## Calculated effective electron mass, energy above the bulk and layer spacing for sheets that contain selenium

r2SCAN+D3(BJ) calculations in GPAW 26.7.0 gave the effective electron mass, energy above the bulk and layer spacing listed here for 11 sheets that contain selenium.

\begin{tabular}{lrrrr}
\hline
crystal & form & electron mass (mₑ) & energy above the bulk (J/m²) & layer spacing (Å) \\
\hline
Bi2Se3 & 3 layers & 0.118 & 0.311 & 9.7946 \\
Ga3InSe4 & 2 layers & 0.161 & 0.258 & 8.1884 \\
Ga4SeS3 & 2 layers & 0.238 & 0.266 & 7.8624 \\
GeSn2Se6 & 2 layers & 0.316 & 0.305 & 6.2258 \\
SnSe2 & 4 layers & 0.320 & 0.306 & 6.2368 \\
Sn4TeSe4S3 & 2 layers & 0.322 & 0.303 & 6.2893 \\
HfSeS & 2 layers & 0.367 & 0.332 & 6.1257 \\
AlSe & 2 layers & 0.376 & 0.234 & 8.2328 \\
ZrPtSe2S2 & 2 layers & 0.410 & 0.413 & 5.9737 \\
Ga2SeS & 4 layers & 0.436 & 0.269 & 7.8899 \\
PtSnSe2S2 & 3 layers & 0.562 & 0.353 & 5.7753 \\
\hline
\end{tabular}

- Where the energy above the bulk was higher, the layer spacing was mostly smaller.
- The comparison of Bi2Se3 with Ga4SeS3 ran the other way. With 0.311 J/m² against 0.266 J/m², Bi2Se3 had the higher energy above the bulk, yet its layer spacing of 9.7946 Å was larger than the 7.8624 Å of Ga4SeS3.
- The largest layer spacing was found for Bi2Se3, at 9.7946 Å. The smallest layer spacing was that of PtSnSe2S2, at 5.7753 Å.
- A similar energy above the bulk (0.311 J/m² for Bi2Se3, 0.305 J/m² for GeSn2Se6) did not mean a similar layer spacing, which came out as 9.7946 Å and 6.2258 Å.